Values of density and band gap are given for 11 crystals of space group Cm that contain selenium. They were obtained from LDA calculations run in SIESTA.

| crystal | density (g/cm³) | band gap (eV) |
|---|---|---|
| InSbTeSe2 | 6.5 | 0.000 |
| GaInSb2Te2Se4 | 6.4 | 0.000 |
| Cd2Sn2SeS3 | 6.0 | 0.000 |
| Sn2TeSeS2 | 5.7 | 0.000 |
| Sb4Te5Se | 6.7 | 0.000 |
| In3Se2S | 5.4 | 0.320 |
| W2SeS3 | 8.5 | 0.768 |
| Ga3Se2S | 4.8 | 0.938 |
| AlInSe2 | 4.7 | 1.050 |
| Al3Se2S | 3.2 | 1.082 |
| Mg5CdSe4S2 | 3.4 | 2.428 |

A higher density mostly goes with a smaller band gap in these crystals. Counter to this, W2SeS3 combines a higher density than Cd2Sn2SeS3 (8.5 g/cm³ against 6.0 g/cm³) with a larger band gap (0.768 eV against 0.000 eV). Values of band gap along a group: Al3Se2S 1.082 eV, Ga3Se2S 0.938 eV, In3Se2S 0.320 eV. Each step down the group reduces the band gap. For the 4 members that contain tellurium, the mean band gap is 0.000 eV. For all other members it is 0.941 eV.